For 13 crystals that contain carbon, elastic constant C33 and Debye temperature were calculated with PET-OMat-S using UPET. The results are listed below. Calculations like these say nothing about whether every crystal here can be made, and some are known only on paper.

| crystal | C33 (GPa) | elastic Debye temperature (K) |
|---|---|---|
| NbWC2 (P4/mmm) | 649 | 564 |
| TiVC2 (P4/mmm) | 588 | 936 |
| Si12Sn3C (P3m1) | 168 | 429 |
| Nb5C2N3 (P-6m2) | 701 | 707 |
| Cu4SeC4S3N4 (R3m) | 203 | 308 |
| WSi4C5 (R3m) | 495 | 734 |
| TaNbCr2C2 (P3m1) | 394 | 475 |
| TaSiC2 (R3m) | 401 | 484 |
| V5CN4 (I4/m) | 616 | 782 |
| WMoC (P3m1) | 494 | 470 |
| InSiCN (P3m1) | 406 | 621 |
| VSi5C6 (P3m1) | 464 | 935 |
| TiTa2CN2 (P-3m1) | 398 | 501 |

Of all entries, TiVC2 shows the highest Debye temperature and Cu4SeC4S3N4 the lowest: 936 K against 308 K. In most pairs of crystals, the one with the higher elastic constant C33 also has the higher Debye temperature.

NbWC2 and VSi5C6 run against this tendency. NbWC2 has the higher elastic constant C33, 649 GPa against 464 GPa, yet its Debye temperature is lower: 564 K against 935 K. Another exception: Nb5C2N3 has a higher elastic constant C33 than TiVC2 (701 GPa versus 588 GPa), while its Debye temperature is lower (707 K versus 936 K).